**The electron affinity, ionisation energy and band gap of films with (11-20) faces that contain oxygen**

For 11 films with (11-20) faces that contain oxygen, the table gives the electron affinity, ionisation energy and band gap. These are calculated values, obtained with PBE in VASP 6.6.1. We took the structures as relaxed with PBEsol and did not relax them again.

| crystal | crystal structure | film | electron affinity (eV) | ionisation energy (eV) | band gap (eV) |
|---|---|---|---|---|---|
| Sc2O3(11-20) | R3m | 10.2 Å | 1.514 | 5.25 | 3.73 |
| LiTaO3(11-20) | R3c | 7.7 Å | 3.855 | 7.01 | 3.15 |
| LaYO3(11-20) | P3m1 | 5.7 Å | 1.362 | 3.83 | 2.47 |
| ScZnAlO4(11-20) | R3m | 4.9 Å | 3.370 | 5.83 | 2.46 |
| BaTaSbO6(11-20) | P312 | 8.1 Å | 4.832 | 7.26 | 2.43 |
| KSbO3(11-20) | R-3 | 10.8 Å | 3.994 | 6.39 | 2.40 |
| MgGaInO4(11-20) | R3m | 8.4 Å | 4.122 | 5.96 | 1.84 |
| InGaZnO4(11-20) | R3m | 8.3 Å | 4.605 | 6.04 | 1.43 |
| CdSnO3(11-20) | R-3 | 8.2 Å | 5.581 | 6.83 | 1.25 |
| Li2NbBiO6(11-20) | R-3 | 7.8 Å | 5.902 | 6.98 | 1.08 |
| WO3(11-20) | P6/mmm | 12.3 Å | 6.262 | 6.47 | 0.21 |

In this table, Sc2O3(11-20) has the largest band gap, at 3.73 eV, and WO3(11-20) the smallest, at 0.21 eV. The electron affinity and the band gap tend to move in opposite directions, so a larger electron affinity usually comes with a smaller band gap. Compare BaTaSbO6(11-20) and MgGaInO4(11-20). The electron affinity is larger for BaTaSbO6(11-20) (4.832 eV against 4.122 eV), but the band gap of BaTaSbO6(11-20) is larger (2.43 eV against 1.84 eV), contrary to the trend.